Log entry, crystals of three elements: minimum direct gaps

For this entry we calculated the minimum direct gaps of 7 crystals of three elements, using SCAN as implemented in VASP. We did not relax the structures again here. They come from an earlier relaxation with LDA. We list the mean atomic mass for reference only, since it comes from the formula and not from the calculations.

| crystal | minimum direct gap (eV) | mean atomic mass (u) |
|---|---|---|
| SnPbTe2 (R-3m) | 0.283 | 145.28 |
| CsPb2Cl5 (I4/mcm) | 4.309 | 90.57 |
| K2SnCl6 (Fm-3m) | 2.732 | 45.51 |
| BaCO3 (R32) | 4.814 | 39.47 |
| BaCO3 (Pnma) | 4.949 | 39.47 |
| K2TiCl6 (Fm-3m) | 2.355 | 37.64 |
| RbNa5S6 (Amm2) | 2.138 | 32.73 |

Plotting the mean atomic mass against the minimum direct gap for this set gives no clear pattern. The largest minimum direct gap belongs to BaCO3 (Pnma), with 4.949 eV, and the smallest minimum direct gap to SnPbTe2, with 0.283 eV.